# Mean nearest-neighbour distance, formation energy and band gap in a set of crystals of space group Imm2

The table gives the mean nearest-neighbour distance, formation energy and band gap of 11 crystals of space group Imm2, all of which I computed at the LDA level using CP2K 2026.2.

| crystal | mean nearest-neighbour distance (Å) | formation energy (eV/atom) | band gap (eV) |
|---|---|---|---|
| Si3Sn2 | 2.48 | 0.1380 | 0.000 |
| AlIn2AsP2 | 2.42 | −0.3367 | 0.980 |
| Si7GeSn2 | 2.40 | 0.0959 | 0.000 |
| SiGeSn2O8 | 1.84 | −2.1098 | 1.938 |
| GaIn2As3 | 2.50 | −0.2400 | 0.000 |
| Al4GaAs5 | 2.44 | −0.4642 | 1.484 |
| Ge2SnSeS2 | 2.62 | −0.3261 | 0.000 |
| Hg3Se2S | 2.56 | −0.2238 | 0.000 |
| GeSb2Te2Se2 | 2.68 | −0.0459 | 0.000 |
| Al3SbP2 | 2.39 | −0.4519 | 0.658 |
| Ga3AsP2 | 2.35 | −0.3915 | 1.257 |

In general, the band gap is smaller where the mean nearest-neighbour distance is larger, although the trend is not strict. An exception: Al4GaAs5 has a larger mean nearest-neighbour distance than Al3SbP2 (2.44 Å against 2.39 Å), yet its band gap of 1.484 eV is larger than the 0.658 eV of Al3SbP2. GeSb2Te2Se2 shows the largest mean nearest-neighbour distance in the table, 2.68 Å, while SiGeSn2O8 shows the smallest, 1.84 Å. For AlIn2AsP2 and Si7GeSn2, the band gaps (0.980 eV and 0.000 eV) differ clearly, although the mean nearest-neighbour distances (2.42 Å and 2.40 Å) are nearly the same.